**Comparing surface energy relative to the bulk and H2, electron affinity and ionisation energy across films that contain tin**

For 10 films that contain tin, the surface energy relative to the bulk and H2, electron affinity and ionisation energy were calculated with PBEsol. The calculations were done in VASP 6.6.1. The table shows the results.

| crystal | crystal structure | film | surface energy against bulk and H2 (J/m²) | electron affinity (eV) | ionisation energy (eV) |
|---|---|---|---|---|---|
| Ge5Sn(010) | Imm2 | 18.5 Å, H-capped | 0.36 | 4.04 | 4.13 |
| Ge3Sn(10-10) | P-3m1 | 10.8 Å, H-capped | 0.30 | 4.02 | 4.27 |
| Si7Sn(010) | Cmm2 | 19.0 Å, H-capped | 0.39 | 3.97 | 4.24 |
| Si2Sn(010) | Imm2 | 12.3 Å, H-capped | 0.32 | 3.91 | 4.43 |
| GeSn(11-20) | R-3m | 6.5 Å, H-capped | 0.29 | 3.86 | 4.66 |
| SiGe2Sn(100) | Pmn2_1 | 10.3 Å, H-capped | 0.28 | 3.60 | 4.46 |
| SiSn(100) | Pmm2 | 10.5 Å, H-capped | 0.23 | 3.57 | 4.47 |
| SiGe4Sn(100) | Imm2 | 6.1 Å, H-capped | 0.31 | 3.56 | 4.57 |
| SiGe3Sn2(010) | Cm | 8.4 Å, H-capped | 0.34 | 3.55 | 4.56 |
| SnC(10-10) | wurtzite | 9.2 Å, H-capped | -0.16 | 2.61 | 4.49 |

Ge5Sn(010) has an electron affinity of 4.04 eV. This is the largest electron affinity in the table. SnC(10-10) has the smallest electron affinity, at 2.61 eV. The columns for electron affinity and ionisation energy show a trend. The ionisation energy mostly decreases as the electron affinity increases. Comparing GeSn(11-20) and SnC(10-10) shows an exception. The electron affinity is larger for GeSn(11-20) (3.86 eV) than for SnC(10-10) (2.61 eV). The ionisation energy, however, is higher for GeSn(11-20) (4.66 eV) than for SnC(10-10) (4.49 eV).